For 11 crystals of space group R3m, Young's modulus and elastic constant C33 were calculated with Stillinger-Weber, using LAMMPS. The table gives the results.

```
crystal      Young's modulus (GPa)  C33 (GPa)
Zn3Cd2Te4Se                     57         81
Zn5Te2Se3                       86        111
Zn3Cd5Se7S                      80         99
Hg2TeS                          44         83
ZnCd3SeS3                       96        124
Zn2TeS                          97        123
Zn3Hg2Se4S                      68         99
Hg5SeS4                         62        102
Cd2TeS                          67         95
Zn4HgTe5                        50         76
Cd4HgTe5                        49         72
```

Sorting by elastic constant C33 brings out a trend. A higher elastic constant C33 generally means a higher Young's modulus. The tendency does not always hold. For Hg2TeS, the elastic constant C33 is higher than for Zn4HgTe5 (83 GPa against 76 GPa), and still its Young's modulus is lower (44 GPa against 50 GPa). Zn2TeS has the highest Young's modulus in the table, 97 GPa. Hg2TeS has the lowest, 44 GPa.